Using PBE+D3(BJ) in Quantum ESPRESSO 7.5, we calculated the electronic permittivity and band gap of 6 crystals that contain magnesium, and the results are collected in the table below. The structures used here come from an earlier relaxation with PBE, a different method from the one used for the values. Mean atomic masses come straight from the formulae rather than from the calculations.

| crystal | electronic relative permittivity | mean atomic mass (u) | band gap (eV) |
|---|---|---|---|
| MgZnSe2 (P3m1) | 5.92 | 62 | 1.5 |
| MgZnO2 (P3m1) | 3.77 | 30 | 1.7 |
| LiMgN (half-Heusler) | 5.07 | 15 | 2.3 |
| MgTe (wurtzite) | 5.54 | 76 | 2.4 |
| MgO (wurtzite) | 3.02 | 20 | 3.4 |
| MgZnF4 (Cmmm) | 2.24 | 28 | 4.9 |

A larger band gap tends to go with a lower electronic permittivity in this table. The comparison of MgTe with MgZnO2 goes against the trend. With 2.4 eV to 1.7 eV, MgTe has the larger band gap, but with 5.54 to 3.77, its electronic permittivity is the higher of the two.